### Crystals of space group P-3m1: band gap and effective hole mass

Calculated quantities: band gap and effective hole mass. Set: 12 crystals of space group P-3m1. Method: LDA. Program: FLEUR MaX-R8.1. Prior to these calculations, all structures were relaxed with PBE. Mean atomic mass is listed for reference. It is determined by the formula and not by the calculations.

```
crystal     band gap (eV)  mean atomic mass (u)  hole mass (mₑ)
Li2ScAlO4            3.38                    19             1.1
Sc2AlN3              0.30                    26             0.4
LuYAl2O6             3.36                    41             1.2
ScInN2               0.59                    47             0.4
MgPb2Te2Se           0.40                   129             0.2
CdSnPb4Te6           0.49                   152             0.2
KLiCu2Te2            0.64                    71             0.2
YGa2N3               0.98                    45             0.7
Mg2PbSe2S            0.98                    74             0.3
ScAlAg2O4            1.50                    44             0.8
Mg2GeO4              3.21                    26             4.6
RbLiCu2Te2           0.51                    79             0.2
```

A higher mean atomic mass is mostly accompanied by a smaller effective hole mass. Compare ScAlAg2O4 (mean atomic mass 44 u, effective hole mass 0.8 mₑ) with Sc2AlN3 (mean atomic mass 26 u, effective hole mass 0.4 mₑ). Here the crystal with the higher mean atomic mass has the larger effective hole mass. Mean effective hole mass: 1.9 mₑ for the 4 crystals that contain oxygen, 0.3 mₑ for the remaining crystals.